**Elastic constant C12, shear modulus, formation energy and longitudinal speed of sound for a set of crystals that contain titanium**

The table lists elastic constant C12, shear modulus, formation energy and longitudinal speed of sound for 9 crystals that contain titanium. All values were calculated with SevenNet-l3i5 in SevenNet.

| crystal | structure | C12 (GPa) | shear modulus (GPa) | formation energy (eV/atom) | longitudinal speed of sound (km/s) |
|---|---|---|---|---|---|
| Ti3NbN4 | Pm-3m | 184.4 | 122.3 | −1.559 | 8.74 |
| Hf3Ti3Si2C4 | P3m1 | 107.7 | 102.8 | −0.868 | 6.23 |
| TiO2 | rutile | 177.3 | 100.3 | −3.017 | 9.21 |
| Ba2TiSnO6 | Fm-3m | 95.8 | 92.4 | −2.646 | 6.52 |
| Ba2ZrTiO6 | Fm-3m | 94.8 | 91.2 | −3.162 | 6.83 |
| TiNbPb2O6 | R3m | 82.6 | 54.2 | −2.117 | 4.84 |
| Ti2S2O | P-6m2 | 110.3 | 41.9 | −1.861 | 6.62 |
| Ti3Co5 | Im-3m | 152.8 | 39.0 | −0.368 | 5.42 |
| TiCdCu2Se4 | I-42m | 51.3 | 14.2 | −0.563 | 3.81 |

Where the elastic constant C12 is higher, the longitudinal speed of sound is mostly higher too. The tendency does not hold for Ti3Co5 and Ba2ZrTiO6. Here Ti3Co5 has the higher elastic constant C12, 152.8 GPa against 94.8 GPa, but a lower longitudinal speed of sound, 5.42 km/s against 6.83 km/s. Of all crystals listed, Ti3NbN4 has the highest elastic constant C12 (184.4 GPa) and TiCdCu2Se4 the lowest (51.3 GPa).